For 11 elemental crystals, the shear modulus and Debye temperature were calculated at the PW91 level using VASP. The results are collected in the following table.

| crystal | shear modulus (GPa) | elastic Debye temperature (K) |
|---|---|---|
| Ir (fcc) | 215.5 | 424.4 |
| Ru (fcc) | 186.1 | 539.4 |
| Rh (fcc) | 149.1 | 480.4 |
| W (bcc) | 143.1 | 362.1 |
| Ni (fcc) | 90.8 | 478.0 |
| Si (diamond) | 63.0 | 632.6 |
| Ta (bcc) | 61.5 | 246.2 |
| Pt (fcc) | 53.3 | 216.4 |
| Cu (fcc) | 48.7 | 344.7 |
| Pd (fcc) | 41.7 | 257.7 |
| Au (fcc) | 17.5 | 126.8 |

In general, the higher the shear modulus, the higher the Debye temperature, although the trend is not strict. An exception: Ir has a higher shear modulus than Si (215.5 GPa and 63.0 GPa), but the Debye temperature of Ir, 424.4 K, is lower than that of Si, 632.6 K. Likewise, Ta has a higher shear modulus than Cu, 61.5 GPa against 48.7 GPa, while the Debye temperature of Ta is lower than that of Cu, 246.2 K against 344.7 K. The shear modulus ranges from 17.5 GPa for Au to 215.5 GPa for Ir.